Crystals of four elements: computed minimum optical phonon frequency and shear modulus

Each row is one of 14 crystals of four elements. The columns hold the minimum optical phonon frequency and shear modulus. We calculated them in UPET with PET-OMat-S.

```
crystal             min. optical phonon at Γ (cm⁻¹)  shear modulus (GPa)
VCo2MoSi2 (Pmn2_1)                           142.07                111.7
Ti3V2C2N3 (R3m)                              106.80                154.4
Nb3V3GeSn (Pmm2)                              97.26                 50.1
MnFe2Ni5Pd4 (Pmmm)                            85.63                 74.3
Ti2W2Si3Ge (Pm)                               82.22                 73.0
HfTi3WC5 (R3m)                                81.91                177.8
Y3Ti3Al2C2 (P4mm)                             80.07                 61.1
Ca6AsPN2 (P4/mmm)                             78.79                 53.3
Ce2Al2SiGe (Imm2)                             76.46                 51.9
Al4NiPt2Ru (Cmmm)                             74.20                 64.5
NiAgSe2S2 (P2/m)                              42.36                 15.1
MgZn4Te4Se (Imm2)                             37.25                 19.6
LiGd2ZnIn2 (P-6m2)                           -37.20                 26.3
TiVPb2O6 (P4/mmm)                           -164.28                 56.1
```

The highest minimum optical phonon frequency belongs to VCo2MoSi2 (142.07 cm⁻¹). The lowest minimum optical phonon frequency belongs to TiVPb2O6 (-164.28 cm⁻¹). In most cases a higher minimum optical phonon frequency goes with a higher shear modulus. Take Nb3V3GeSn and Al4NiPt2Ru. The minimum optical phonon frequency of Nb3V3GeSn is higher, 97.26 cm⁻¹ against 74.20 cm⁻¹. But its shear modulus is lower, 50.1 GPa against 64.5 GPa. Compare NiAgSe2S2 with TiVPb2O6 as well. For NiAgSe2S2, the minimum optical phonon frequency is higher: 42.36 cm⁻¹ against -164.28 cm⁻¹. The shear modulus of NiAgSe2S2 is lower all the same, with 15.1 GPa against 56.1 GPa. A similar minimum optical phonon frequency does not mean a similar shear modulus. Ti2W2Si3Ge and HfTi3WC5 show this: 82.22 cm⁻¹ and 81.91 cm⁻¹ for the minimum optical phonon frequency, but 73.0 GPa and 177.8 GPa for the shear modulus.

In the phonon table, watch for negative numbers. Each one stands for an imaginary frequency. If any appear, the structure is not stable in this form.